# Values of mean nearest-neighbour distance, elastic constant C13 and elastic constant C12 obtained for crystals that contain arsenic

The following table contains the mean nearest-neighbour distance, elastic constant C13 and elastic constant C12 of 10 crystals that contain arsenic. These values were obtained by calculation with PET-OMat-S, run in UPET 0.3.1. The mean atomic mass did not come from the calculations. It was obtained directly from the formula of each crystal.

```
crystal	structure	mean atomic mass (u)	mean nearest-neighbour distance (Å)	C13 (GPa)	C12 (GPa)
GaCu4AsO8	I-4m2	37.63	1.847	58.8	108.5
B2SbAs	P-4m2	54.58	2.162	58.1	24.4
CaV2As2	P-3m1	58.36	2.590	51.0	65.4
TiAl2GaSb2As2	P-4m2	70.61	2.586	44.5	28.1
SrMnFeAsO6	R3	36.93	1.953	38.7	80.0
La2AlCo2As	P4mm	82.93	2.633	35.9	39.3
Zn2PbAsP	P4mm	88.77	2.611	31.9	18.5
In7As3P4	R3m	82.31	2.602	27.5	33.8
Ga6BSb4As3	R3m	81.50	2.475	26.1	29.8
AlFeBiAsO6	R3	46.27	1.894	12.2	95.6
```

The table showed a tendency for the mean atomic mass to be lower in crystals where the elastic constant C12 was higher. One exception was La2AlCo2As, whose elastic constant C12 of 39.3 GPa was higher than the 24.4 GPa of B2SbAs, while its mean atomic mass, 82.93 u, was higher than that of B2SbAs, 54.58 u.